## A table of maximum gap near the Fermi level and change in volume per atom for point defects in crystals that contain nitrogen

Calculations with PBEsol, carried out in the unnamed plane-wave code, give the maximum gap near the Fermi level and change in volume per atom of the 10 point defects in crystals that contain nitrogen listed below.

```
crystal     crystal structure                      defect  max. gap near the Fermi level (eV)  change in volume (%)
YSc2InN4                I-4m2                      25% Ti                                0.41                -2.353
AlGa2In3N6                 Cm  Pb-doped, cell of 36 atoms                                0.45                 1.329
TaNbN2                     Cm   W-doped, cell of 32 atoms                                0.46                -0.414
Ge3N4                  P6_3/m  Se-doped, cell of 42 atoms                                1.23                 0.649
PtN2                     Pa-3  Al-doped, cell of 48 atoms                                1.45                -0.222
GeN2                     Pa-3                     12.5% F                                1.75                 4.106
Ga3AlN4                  P3m1   S-doped, cell of 32 atoms                                1.79                 4.514
SiN2                     Pa-3  Nb-doped, cell of 48 atoms                                1.86                 2.923
AlN                 rock salt                     12.5% C                                3.62                 2.053
AgBC4N4                 P-43m  Ga-doped, cell of 40 atoms                                4.04                 5.332
```

A tendency can be seen for the maximum gap near the Fermi level to be larger in crystals whose change in volume per atom is larger. For Pb-doped AlGa2In3N6 and Al-doped PtN2 the tendency does not hold. With 1.329 %, the change in volume per atom of Pb-doped AlGa2In3N6 is larger than the -0.222 % of Al-doped PtN2, yet its maximum gap near the Fermi level, 0.45 eV, is smaller than 1.45 eV. Ga-doped AgBC4N4 has the largest change in volume per atom in the table, 5.332 %, and YSc2InN4 with 25% Ti the smallest change in volume per atom, -2.353 %.